### Computed density of states near the Fermi level and work function of films that contain molybdenum

Here 17 films that contain molybdenum are listed with density of states near the Fermi level and work function. These values were calculated in the unnamed plane-wave code with r2SCAN+SOC. These calculations start from structures relaxed with r2SCAN.

| crystal | crystal structure | film | DOS within 0.2 eV of the Fermi level (states/eV per atom) | work function (eV) |
|---|---|---|---|---|
| W2MoSi6(100) | C2/m | 7.8 Å | 0.481 | 4.6 |
| W2MoSi4Ge2(100) | Fmm2 | 9.2 Å | 0.505 | 4.4 |
| MoB2(11-20) | P6/mmm | 7.5 Å | 0.641 | 5.3 |
| Ag2Mo3(100) | C2/m | 20.4 Å | 0.643 | 4.0 |
| MoAs2(110) | C2/m | 6.1 Å | 0.676 | 4.8 |
| Ti2MoGe2(100) | P4/mbm | 13.2 Å | 0.677 | 4.3 |
| Mo2C(10-10) | P-31m | 9.0 Å | 0.778 | 4.5 |
| Ta3WMo2(101) | P4/mmm | 9.1 Å | 0.796 | 3.8 |
| Ru2Mo(110) | C2/m | 10.5 Å | 0.938 | 4.1 |
| WMo(100) | C2/m | 4.4 Å | 0.957 | 4.5 |
| TiNb2Mo3(110) | P4/mmm | 9.0 Å | 0.988 | 4.5 |
| Ni4Mo(101) | I4/m | 8.9 Å | 0.994 | 4.8 |
| RuMo(11-20) | WC type | 5.5 Å | 1.042 | 4.4 |
| TaNb4Mo5(110) | P4/mmm | 6.8 Å | 1.100 | 4.6 |
| Nb4WMo5(110) | P4/mmm | 6.8 Å | 1.104 | 4.6 |
| Nb2Mo3(100) | C2/m | 6.5 Å | 1.121 | 4.0 |
| Ta4WMo5(110) | P4/mmm | 4.5 Å | 1.196 | 4.6 |

At 1.196 states/eV per atom, Ta4WMo5(110) has the highest density of states near the Fermi level in the table. At the other end stands W2MoSi6(100), with 0.481 states/eV per atom. Across this table, knowing the work function of a crystal says little about its density of states near the Fermi level.